# Calculated density of states near the Fermi level and formation energy of crystals of space group C2/m

The table lists the density of states near the Fermi level and formation energy of 18 crystals of space group C2/m, calculated with PBEsol in GPAW 26.7.0. Unlike the other columns, the mean atomic mass comes from the formula, not from the calculations.

| crystal | DOS within 0.2 eV of the Fermi level (states/eV per atom) | mean atomic mass (u) | formation energy (eV/atom) |
|---|---|---|---|
| Pt4SiGe | 0.25 | 146.84 | -0.56 |
| TaTe2 | 0.36 | 145.38 | -0.39 |
| NbPt2Te6 | 0.59 | 138.74 | -0.31 |
| Pd2RhIr | 1.47 | 126.99 | 0.10 |
| TaCu | 0.76 | 122.25 | 0.25 |
| ZrMnAu | 0.81 | 114.38 | -0.12 |
| Nb2WMo2 | 0.53 | 112.31 | -0.08 |
| Ti2W3Si4 | 0.55 | 84.40 | -0.28 |
| W2MoSi4Ge2 | 0.12 | 80.14 | -0.35 |
| Co6Ir | 1.34 | 77.97 | 0.05 |
| Co2AuBiO4 | 0.33 | 73.48 | -0.81 |
| Fe3Se4 | 0.90 | 69.06 | -0.30 |
| Hf2TiNbC4 | 0.23 | 68.22 | -0.89 |
| Co5Rh | 1.28 | 66.26 | 0.06 |
| MnFe6 | 1.04 | 55.72 | 0.03 |
| Ti2TaVC4 | 0.37 | 46.96 | -0.76 |
| ZrTi2CrC4 | 0.44 | 35.87 | -0.57 |
| CrWB8 | 0.11 | 32.23 | -0.23 |

Ordered by density of states near the Fermi level, the crystals fall roughly into the same order of formation energy. ZrTi2CrC4 is an exception: its density of states near the Fermi level is higher than that of CrWB8 (0.44 states/eV per atom against 0.11 states/eV per atom), yet its formation energy is lower (-0.57 eV/atom against -0.23 eV/atom). Comparing Fe3Se4 with Nb2WMo2 gives a further deviation, since Fe3Se4 combines the higher density of states near the Fermi level (0.90 states/eV per atom, against 0.53 states/eV per atom for Nb2WMo2) with the lower formation energy (-0.30 eV/atom, against -0.08 eV/atom). A mean density of states near the Fermi level of 0.98 states/eV per atom is found for the 3 crystals that contain cobalt, compared with 0.57 states/eV per atom for all others. Pd2RhIr has the highest density of states near the Fermi level in the table, at 1.47 states/eV per atom, and CrWB8 the lowest, at 0.11 states/eV per atom.